**Distance to the site's neighbours and change in volume per atom for a set of point defects in crystals that contain indium**

For 13 point defects in crystals that contain indium, the distance to the site's neighbours and change in volume per atom were calculated with PBEsol, using the unnamed code, and are given in the following table.

| crystal | crystal structure | defect | mean distance to neighbours (Å) | change in volume (%) |
|---|---|---|---|---|
| In3AsP2 | Cm | 8.33% Ru | 2.2852 | −2.461 |
| InB2N3 | P3m1 | Zn-doped, cell of 48 atoms | 1.9610 | −2.207 |
| In4Sn3Pb | I-42m | Al-doped, cell of 32 atoms | 2.9588 | −1.332 |
| AgInTe2 | P-4m2 | Ga-doped, cell of 32 atoms | 2.6643 | −1.233 |
| InNi | CsCl type | Al-doped, cell of 32 atoms | 2.5556 | −1.171 |
| GaInSb2 | C2 | 5.56% Se | 2.6961 | −0.069 |
| InPS4 | C2 | Ge-doped, +0.75% biaxial strain in the (100) plane, cell of 30 atoms | 2.2171 | −0.045 |
| Ga3In2N5 | R3m | 25% Sn | 2.1390 | 0.428 |
| AlGa3In2N6 | P3m1 | O-doped, cell of 48 atoms | 2.0595 | 0.649 |
| In3Pd2 | P-3m1 | 5.56% Pb | 2.7934 | 1.004 |
| AlGa2In3N6 | P3m1 | Cd-doped, cell of 36 atoms | 2.2250 | 1.791 |
| Ga2InAs3 | Cm | 12.5% Sn, +0.8% biaxial strain in the (10-10) plane | 2.6514 | 2.023 |
| Zr2InN | P6_3/mmc | 12.5% P | 2.4224 | 2.847 |

No systematic dependence of the distance to the site's neighbours on the change in volume per atom can be discerned among the crystals listed. Of all crystals listed, Zr2InN with 12.5% P has the largest change in volume per atom (2.847 %) and In3AsP2 with 8.33% Ru the smallest (−2.461 %). The 5 crystals that contain gallium have a mean change in volume per atom of 0.964 %. For the remaining crystals the mean is −0.575 %.